Densities of states near the Fermi level of crystals of space group P-6m2 that contain sulfur

Here are 14 crystals of space group P-6m2 that contain sulfur with their densities of states near the Fermi level. The values were calculated with PBE, using CP2K. For the crystal structures, a relaxation with another method, PBE+D3(BJ), was done first. The mean atomic mass is not a result of the calculations. It follows directly from the formula.

| crystal | DOS within 0.2 eV of the Fermi level (states/eV per atom) | mean atomic mass (u) |
|---|---|---|
| NbMoS4 | 0.42 | 52.8 |
| NbInS4 | 0.97 | 56.0 |
| NbMoSe2S2 | 0.47 | 68.5 |
| PtMoS4 | 0.54 | 69.9 |
| TiTaSe2S2 | 0.47 | 75.1 |
| SnSeS | 0.43 | 76.6 |
| TaWS4 | 0.38 | 82.2 |
| ReWS4 | 0.60 | 83.0 |
| TaMoSe2S2 | 0.45 | 83.2 |
| ReSnSe2S2 | 0.56 | 87.8 |
| HfWSe2S2 | 0.15 | 97.4 |
| HfReSe2S2 | 0.41 | 97.8 |
| NbReTe2S2 | 0.53 | 99.7 |
| ReMoTe2S2 | 0.44 | 100.2 |

In this table the density of states near the Fermi level and the mean atomic mass show no clear relation to each other. The density of states near the Fermi level is highest for NbInS4 (0.97 states/eV per atom) and lowest for HfWSe2S2 (0.15 states/eV per atom).

The density of states near the Fermi level is almost identical for PtMoS4 and NbReTe2S2, at 0.54 states/eV per atom and 0.53 states/eV per atom. Their mean atomic mass is not: 69.9 u for PtMoS4 and 99.7 u for NbReTe2S2. If you separate out the 4 crystals that contain niobium, their mean density of states near the Fermi level is 0.60 states/eV per atom, compared with 0.44 states/eV per atom for the rest.